The values in the table are not measured but calculated: minimum optical phonon frequency, volume per atom and maximum zone-centre phonon frequency without LO shift for 10 crystals of space group Imm2, obtained with MACE-MPA-0 in MACE 0.3.16. The mean atomic mass is taken from the formula, not computed in the calculations.

```
crystal	min. optical phonon at Γ (cm⁻¹)	volume per atom (Å³)	mean atomic mass (u)	max. phonon at Γ, no LO shift (cm⁻¹)
Si2SnPbO8	-255	10.86	42.5	788.6
Nb2V2CN3	154	10.11	42.7	578.3
Zr2VCN2	94	11.43	45.6	549.8
TiAl2Ru2W	-90	14.83	81.3	433.0
Al2GaAsP2	105	21.61	43.4	415.4
TiCrSi2	-48	13.10	39.0	336.6
TiNiS2	76	14.85	42.7	302.8
Cd5TeSeS3	30	28.92	86.5	253.2
Ge5Se2S3	-43	21.59	61.7	218.1
BaSrAs	28	36.25	100.0	127.9
```

If we sort the crystals by minimum optical phonon frequency, the maximum zone-centre phonon frequency without LO shift goes up and down without a clear pattern. The highest minimum optical phonon frequency in the table is that of Nb2V2CN3, at 154 cm⁻¹. At the other end stands Si2SnPbO8, with −255 cm⁻¹. When you meet a negative number among the phonon frequencies in the table, read it as an imaginary frequency. The structure in this form is then not stable.